Calculated density, effective hole mass and mean nearest-neighbour distance for crystals that contain zirconium

The table below lists the density, effective hole mass and mean nearest-neighbour distance of 11 crystals that contain zirconium, calculated with LDA in VASP. The column with the mean atomic mass is derived from the formula, not from the calculated results.

```
crystal             mean atomic mass (u)  density (g/cm³)  hole mass (mₑ)  mean nearest-neighbour distance (Å)
ZrHfNi2Sn2 (R3m)                     104             9.59           0.593                                 2.59
ZrPbBi2O6 (R3)                        81             8.95           0.824                                 2.17
ZrTiPb2O6 (I4/m)                      65             8.55           0.630                                 2.09
BaZrSnPbO6 (Pmm2)                     65             7.76           0.687                                 2.17
Zr2HfTiO8 (P1)                        45             6.85           2.844                                 2.00
ZrHf2Se2S4 (C2/m)                     82             6.20           0.456                                 2.54
ZrHfIn4Si2O14 (Cm)                    46             5.76           2.537                                 1.82
ZrTiCd2S2O4 (I4mm)                    49             5.29           1.025                                 2.11
MgZrN2 (P3m1)                         36             4.84           0.561                                 2.06
Li2ZrMoO6 (R-3)                       30             4.71           1.875                                 1.93
ZrSi2GeN4O2 (P1)                      31             3.82           1.488                                 1.73
```

- A higher density mostly goes together with a higher mean atomic mass in this table.
- Exceptions exist, such as ZrTiPb2O6 compared with ZrHf2Se2S4. The density of ZrTiPb2O6 (8.55 g/cm³) is higher than that of ZrHf2Se2S4 (6.20 g/cm³), but its mean atomic mass (65 u) is lower than 82 u.
- That ZrHf2Se2S4 is less dense than ZrTiPb2O6 despite its heavier atoms comes down to volume. Each atom of ZrHf2Se2S4 occupies 21.9 Å³, each atom of ZrTiPb2O6 only 12.6 Å³, and since density is mean atomic mass over volume per atom, this difference decides the result.

With LDA, a slight underestimate of the volume is usual, which makes the densities slightly too high.